This table collects the Poisson's ratio, band gap and Young's modulus of 10 crystals of space group Cm. Each value was calculated in the unnamed plane-wave code with r2SCAN+D3(BJ).

```
crystal      Poisson's ratio  band gap (eV)  Young's modulus (GPa)
Ga4Te2SeS             0.2531            1.0                   41.4
Ga4Te3S               0.2284            0.9                   42.6
TiSn2TeSeS4           0.2434            0.0                   47.0
Ga4Se3S               0.2373            1.6                   50.3
Ga2SeS                0.2396            1.7                   51.5
Zr3Se5S               0.2170            0.7                   58.5
Ti3TeS5               0.2546            0.2                   59.2
Hf3Se5S               0.2123            0.9                   59.8
WMoO4                 0.2581            0.9                  161.8
ScGa2N3               0.3166            2.7                  193.6
```

Among these crystals, ScGa2N3 has the largest band gap, at 2.7 eV, and TiSn2TeSeS4 the smallest, at 0.0 eV. The Poisson's ratio and the band gap show no clear relation in this table. A mean band gap of 1.6 eV is found for the 5 crystals that contain gallium, compared with 0.5 eV for the rest.